For this report I calculated the density and volume per atom of 16 crystals that contain zinc, using PBE in the unnamed plane-wave code, and the results are gathered in the table below. The mean atomic mass was not calculated but simply worked out from each formula.

```
crystal,density (g/cm³),volume per atom (Å³),mean atomic mass (u)
ZnBe2O3 (Cc),4.3,8.49,21.9
ZnH2 (Cmmm),4.1,9.01,22.5
Mg2Zn3O5 (R-3m),5.4,9.94,32.5
ZnS7 (P4mm),2.4,24.56,36.2
Zn2Si2N (P-6m2),4.3,15.42,40.2
ZnS3 (P6/mmm),3.5,19.37,40.4
ZnO (Pm-3n),4.5,15.08,40.7
Zn5O2 (P3m1),6.0,14.13,51.3
Zn2S (P4/nmm),4.0,22.80,54.3
Zn2BeSe3 (I-4m2),4.9,21.36,62.8
ZnCu (P4/mmm),8.2,13.02,64.5
K3Zn2Bi (P6/mmm),3.3,38.78,76.2
Zn2CdSe3 (I-4m2),5.2,25.48,80.0
MgZnTe2 (P-4m2),4.5,31.98,86.2
CsZn (CsCl type),3.4,48.23,99.1
ZnOs2 (cubic Laves),15.4,16.06,148.6
```

Crystals whose volume per atom is larger mostly turn out to have a higher mean atomic mass as well. One exception concerns ZnS7 and ZnCu. The volume per atom is larger for ZnS7 (24.56 Å³) than for ZnCu (13.02 Å³), while the mean atomic mass of ZnS7, at 36.2 u, is lower than that of ZnCu, at 64.5 u. The volume per atom ranges from 8.49 Å³ for ZnBe2O3 up to 48.23 Å³ for CsZn. If the table is split into the 4 crystals that contain oxygen and the remainder, the mean volume per atom is 11.91 Å³ for the first group and 23.84 Å³ for the second. It is worth bearing in mind that volumes from PBE tend to be slightly larger than measured, which makes the densities slightly too low.